## Table of substitution energy and maximum gap near the Fermi level for point defects in crystals that contain arsenic

The table lists substitution energy and maximum gap near the Fermi level for 10 point defects in crystals that contain arsenic, calculated with PBEsol in SIESTA 5.4.2.

```json
[
  {"crystal": "Ga4As2PN", "crystal structure": "I-4", "defect": "C-doped, cell of 32 atoms", "substitution energy (eV)": 2.45, "max. gap near the Fermi level (eV)": 0.5},
  {"crystal": "Ga5AsP4", "crystal structure": "Cm", "defect": "Ge-doped, cell of 30 atoms", "substitution energy (eV)": 1.68, "max. gap near the Fermi level (eV)": 1.2},
  {"crystal": "AlGa2As3", "crystal structure": "P3m1", "defect": "Ge-doped, cell of 24 atoms", "substitution energy (eV)": 1.59, "max. gap near the Fermi level (eV)": 0.5},
  {"crystal": "AlGa2Sb2As", "crystal structure": "Imm2", "defect": "Si-doped, cell of 30 atoms", "substitution energy (eV)": 1.57, "max. gap near the Fermi level (eV)": 0.4},
  {"crystal": "Al6Sb5As", "crystal structure": "Pm", "defect": "Ge-doped, cell of 24 atoms", "substitution energy (eV)": 0.82, "max. gap near the Fermi level (eV)": 0.7},
  {"crystal": "Ga5As4P", "crystal structure": "R3m", "defect": "Sb-doped, cell of 30 atoms", "substitution energy (eV)": 0.63, "max. gap near the Fermi level (eV)": 0.6},
  {"crystal": "Rb2Ca2SbAs", "crystal structure": "P4mm", "defect": "Ba-doped, +1.5% biaxial strain in the (001) plane, cell of 24 atoms", "substitution energy (eV)": 0.41, "max. gap near the Fermi level (eV)": 1.3},
  {"crystal": "Al2AsP", "crystal structure": "R3m", "defect": "S-doped, cell of 28 atoms", "substitution energy (eV)": 0.09, "max. gap near the Fermi level (eV)": 1.2},
  {"crystal": "Li3AsO4", "crystal structure": "Pmn2_1", "defect": "F-doped, cell of 32 atoms", "substitution energy (eV)": -0.07, "max. gap near the Fermi level (eV)": 2.0},
  {"crystal": "CdAs2O6", "crystal structure": "P-31m", "defect": "Si-doped, cell of 27 atoms", "substitution energy (eV)": -3.10, "max. gap near the Fermi level (eV)": 2.2}
]
```

Where the substitution energy is higher, the maximum gap near the Fermi level is usually smaller. The trend breaks for Ge-doped Ga5AsP4 and Sb-doped Ga5As4P. Although the substitution energy of Ge-doped Ga5AsP4 is higher, at 1.68 eV against 0.63 eV, its maximum gap near the Fermi level of 1.2 eV is larger than the 0.6 eV of Sb-doped Ga5As4P. Of all entries, Si-doped CdAs2O6 reaches the largest maximum gap near the Fermi level (2.2 eV), while Si-doped AlGa2Sb2As has the smallest (0.4 eV). Mean maximum gap near the Fermi level: 0.6 eV for the 5 entries that contain gallium, 1.5 eV for the rest. Defect energies are for neutral defects, with atoms exchanged with the pure elements.